Table of band gap and elastic constant C11 for crystals that contain zinc

The table lists the band gap and elastic constant C11 of 10 crystals that contain zinc, as calculated with PBEsol in VASP.

| crystal | structure | band gap (eV) | C11 (GPa) |
|---|---|---|---|
| ZnCoRuGe | F-43m | 0.00 | 322.89 |
| ZnSnN2 | R3m | 0.00 | 254.32 |
| ZnO | wurtzite | 0.68 | 204.27 |
| MgZn4CdO6 | P3m1 | 0.30 | 178.43 |
| NaZnF3 | cubic perovskite | 3.10 | 148.03 |
| SrZnAsF | P4/nmm | 0.67 | 134.22 |
| ZnSe2 | Pa-3 | 0.68 | 95.59 |
| Zn5Te4Se | R3m | 0.68 | 90.60 |
| ZnAlIn | P4mm | 0.00 | 71.87 |
| CsZnSb | P-6m2 | 0.44 | 71.19 |

The band gap cannot be told from the elastic constant C11 here, since no clear relation between the two is found. Of all crystals in the table, CsZnSb has the lowest elastic constant C11 (71.19 GPa) and ZnCoRuGe the highest (322.89 GPa).